# A look at distance to the site's neighbours and change in volume per atom in point defects in crystals that contain scandium

The table below gathers 9 point defects in crystals that contain scandium and gives their distance to the site's neighbours and change in volume per atom, all calculated with PBEsol in VASP.

```json
[
  {"crystal": "ScGaN2", "crystal structure": "P-4m2", "defect": "6.25% O", "mean distance to neighbours (Å)": 2.0921, "change in volume (%)": 0.77},
  {"crystal": "ScInO3", "crystal structure": "R3c", "defect": "Sn-doped, cell of 40 atoms", "mean distance to neighbours (Å)": 2.1552, "change in volume (%)": 0.58},
  {"crystal": "YSc4N5", "crystal structure": "C2/m", "defect": "Ti-doped, cell of 30 atoms", "mean distance to neighbours (Å)": 2.1713, "change in volume (%)": -1.52},
  {"crystal": "ScAl3C3", "crystal structure": "P6_3/mmc", "defect": "Sn-doped, cell of 42 atoms", "mean distance to neighbours (Å)": 2.1720, "change in volume (%)": 1.43},
  {"crystal": "Sc4Co7Ge6", "crystal structure": "Im-3m", "defect": "16.7% Si", "mean distance to neighbours (Å)": 2.3509, "change in volume (%)": -0.90},
  {"crystal": "Y2Sc3N5", "crystal structure": "Immm", "defect": "20% C", "mean distance to neighbours (Å)": 2.3591, "change in volume (%)": 2.21},
  {"crystal": "ScTiN2", "crystal structure": "P3m1", "defect": "16.7% S", "mean distance to neighbours (Å)": 2.5375, "change in volume (%)": 8.84},
  {"crystal": "LuScB2S6", "crystal structure": "R-3", "defect": "Pb-doped, cell of 40 atoms", "mean distance to neighbours (Å)": 2.7937, "change in volume (%)": 1.28},
  {"crystal": "Sc5InN6", "crystal structure": "P-3m1", "defect": "16.7% Si", "mean distance to neighbours (Å)": 2.8120, "change in volume (%)": 10.46}
]
```

The largest distance to the site's neighbours in the table belongs to Sc5InN6 with 16.7% Si, at 2.8120 Å, while ScGaN2 with 6.25% O sits at the other end with 2.0921 Å. As a rule, crystals with a larger distance to the site's neighbours here also have a larger change in volume per atom, though the pattern is not without exceptions. The trend does not always hold. Ti-doped YSc4N5 has a larger distance to the site's neighbours than ScGaN2 with 6.25% O (2.1713 Å against 2.0921 Å), yet its change in volume per atom is smaller: -1.52 % compared with 0.77 %. Another counterexample comes from Pb-doped LuScB2S6 and Y2Sc3N5 with 20% C. Although Pb-doped LuScB2S6 has a larger distance to the site's neighbours (2.7937 Å versus 2.3591 Å), its change in volume per atom is smaller than that of Y2Sc3N5 with 20% C, at 1.28 % against 2.21 %.